## Calculated effective hole mass, minimum direct gap and effective electron mass of crystals that contain phosphorus

The table lists the effective hole mass, minimum direct gap and effective electron mass of 7 crystals that contain phosphorus, calculated with PBEsol in GPAW with local orbitals. The mean atomic mass is not a calculated result but follows directly from the chemical formula.

| crystal | hole mass (mₑ) | minimum direct gap (eV) | mean atomic mass (u) | electron mass (mₑ) |
|---|---|---|---|---|
| VPO5 (C2/m) | 2.20 | 1.82 | 23.1 | 3.89 |
| AuAsP2O7 (C2) | 1.91 | 2.42 | 40.5 | 1.52 |
| Al2AsP (R3m) | 0.28 | 2.16 | 40.0 | 0.31 |
| ZnSiSbP (I2_12_12_1) | 0.16 | 0.40 | 61.5 | 0.14 |
| AlIn2AsP2 (I-4m2) | 0.16 | 0.89 | 65.6 | 0.08 |
| AlIn2As2P (P3m1) | 0.11 | 0.50 | 72.9 | 0.04 |
| In4AsP3 (I-42m) | 0.07 | 0.35 | 78.4 | 0.03 |

- Ordered by effective electron mass, the crystals fall roughly into the same order of effective hole mass.
- At the top of the effective electron mass scale stands VPO5 with 3.89 mₑ, at the bottom In4AsP3 with 0.03 mₑ.
- The 3 crystals that contain indium have a mean effective electron mass of 0.05 mₑ, the others one of 1.47 mₑ.